This screening covered 6 crystals of two elements. Their effective hole mass and effective electron mass were computed with RPBE+D3 in GPAW 26.7.0 and are collected in the table. Mean atomic masses were not computed in this study but derived from the formulas.

```json
[
  {"crystal": "B6Sb (R-3m)", "mean atomic mass (u)": 27, "hole mass (mₑ)": 0.522, "electron mass (mₑ)": 0.221},
  {"crystal": "CdS (zinc blende)", "mean atomic mass (u)": 72, "hole mass (mₑ)": 0.325, "electron mass (mₑ)": 0.139},
  {"crystal": "BP (zinc blende)", "mean atomic mass (u)": 21, "hole mass (mₑ)": 0.280, "electron mass (mₑ)": 0.314},
  {"crystal": "CdTe (wurtzite)", "mean atomic mass (u)": 120, "hole mass (mₑ)": 0.206, "electron mass (mₑ)": 0.074},
  {"crystal": "CdTe (zinc blende)", "mean atomic mass (u)": 120, "hole mass (mₑ)": 0.170, "electron mass (mₑ)": 0.070},
  {"crystal": "InP (zinc blende)", "mean atomic mass (u)": 73, "hole mass (mₑ)": 0.127, "electron mass (mₑ)": 0.052}
]
```

Crystals with a larger effective hole mass tend to have a larger effective electron mass as well, though not without exceptions. B6Sb goes against the trend when set beside BP. Its effective hole mass is larger, 0.522 mₑ against 0.280 mₑ, while its effective electron mass is smaller, 0.221 mₑ against 0.314 mₑ. Averaged over the 3 crystals that contain cadmium, the effective electron mass is 0.094 mₑ. For the remaining crystals the mean is 0.196 mₑ.